Computed volume per atom and elastic constant C12 of crystals with the fluorite structure

Calculations with PBE, run in GPAW 26.7.0, gave the volume per atom and elastic constant C12 of 7 crystals with the fluorite structure, which are listed in the table.

| crystal | volume per atom (Å³) | C12 (GPa) |
|---|---|---|
| TiO2 | 9.42 | 78.88 |
| HfO2 | 11.03 | 101.96 |
| NiCu2 | 13.86 | 112.67 |
| NiAs2 | 16.82 | 86.48 |
| ZrS2 | 20.41 | 50.08 |
| ZrSe2 | 23.87 | 48.59 |
| BaCl2 | 33.56 | 18.85 |

In this set, the volume per atom was largest for BaCl2, with 33.56 Å³, and smallest for TiO2, with 9.42 Å³. The elastic constant C12 and the volume per atom mostly ran in opposite directions: crystals with a higher elastic constant C12 generally showed a smaller volume per atom. Against this tendency, NiCu2 had a higher elastic constant C12 than TiO2 (112.67 GPa against 78.88 GPa) but a volume per atom that was larger (13.86 Å³ against 9.42 Å³).